For 9 selenium vacancies in crystals that contain selenium, we calculated the outward shift of the neighbours, maximum shift of a host atom and gap between filled and empty levels with PBEsol, running VASP 6.6.1. Here is what came out.

```
crystal,crystal structure,defect,mean outward shift of neighbours (Å),max. shift of a host atom (Å),gap between filled and empty levels (eV)
Mg3Zn2CdSe6,P3m1,"Se vacancy (site 2 of 6), cell of 35 atoms",-0.4,0.624,1.3
CdHg2Se3,C2,"Se vacancy (3-fold site), cell of 23 atoms",-0.1,0.926,0.9
Zn5HgSe6,Pm,"Se vacancy (site 2 of 6), cell of 23 atoms",-0.2,0.740,0.9
Zn2CdHgSe4,P3m1,"Se vacancy (next to 1 Cd and 3 Hg), cell of 31 atoms",-0.3,0.762,0.5
Sb2TeSe2,–,"Se vacancy, sheet, cell of 34 atoms",-0.1,0.096,0.4
SrLi4Se2I2,P4/mmm,"Se vacancy, cell of 35 atoms",-0.1,0.218,0.2
CdCu2GeSe4,I-42m,"Se vacancy, cell of 31 atoms",0.4,0.976,0.1
MgSn2Pb3Se6,P3m1,"Se vacancy (site 5 of 6), cell of 35 atoms",-0.1,0.155,0.1
SnPb3TeSe2S,Pmmm,"Se vacancy, cell of 31 atoms",-0.1,0.273,0.0
```

The Se vacancy in Mg3Zn2CdSe6 comes out on top for gap between filled and empty levels with 1.3 eV, while the Se vacancy in SnPb3TeSe2S sits at the bottom with 0.0 eV. On the whole, the gap between filled and empty levels goes down as the outward shift of the neighbours goes up, although some crystals may not fit the trend. Compare the Se vacancy in CdHg2Se3 with the Se vacancy in Zn2CdHgSe4. The outward shift of the neighbours is larger for the Se vacancy in CdHg2Se3 (-0.1 Å against -0.3 Å), but the gap between filled and empty levels of the Se vacancy in CdHg2Se3 is larger (0.9 eV against 0.5 eV). For the 3 crystals that contain zinc, the gap between filled and empty levels comes to 0.9 eV on average, against 0.3 eV for the remaining ones.